Calculated density, mean nearest-neighbour distance and band gap for a set of crystals that contain calcium

The table below lists the density, mean nearest-neighbour distance and band gap of 9 crystals that contain calcium, calculated with SCAN in VASP 6.6.1. Keep in mind that the mean atomic mass is taken from the formula and is not an output of the calculations.

| crystal | structure | mean atomic mass (u) | density (g/cm³) | mean nearest-neighbour distance (Å) | band gap (eV) |
|---|---|---|---|---|---|
| Ca2SbI | P3m1 | 82.20 | 3.5 | 3.1107 | 1.92 |
| Sr2CaSe3 | P-3m1 | 75.37 | 4.3 | 3.0600 | 2.57 |
| Ca2SnPBr3 | P4/mmm | 67.08 | 3.8 | 2.9310 | 0.00 |
| SrCaHf2O6 | Fm-3m | 58.07 | 7.1 | 2.2062 | 4.26 |
| Ca6SiBiN2 | Fm-3m | 50.55 | 3.7 | 2.6159 | 0.00 |
| CsCaF3 | cubic perovskite | 46.00 | 4.2 | 2.4375 | 7.99 |
| Sr2CaMoO6 | Fm-3m | 40.73 | 4.8 | 2.1393 | 2.44 |
| SrCaZr2O6 | Fm-3m | 40.61 | 4.8 | 2.2343 | 3.88 |
| SrCaTi2O6 | Fm-3m | 31.94 | 4.5 | 2.1002 | 2.31 |

The highest density in the table, 7.1 g/cm³, is found for SrCaHf2O6. At the other end, Ca2SbI has the lowest density, 3.5 g/cm³. In this set, a higher density generally comes with a smaller mean nearest-neighbour distance, although the relation is not strict. The trend has exceptions. Sr2CaSe3 has a higher density than Ca6SiBiN2 (4.3 g/cm³ against 3.7 g/cm³), yet its mean nearest-neighbour distance, 3.0600 Å, is larger than that of Ca6SiBiN2, 2.6159 Å. Some of the crystals considered here exist only on paper, and calculations like these do not show which of them can be made.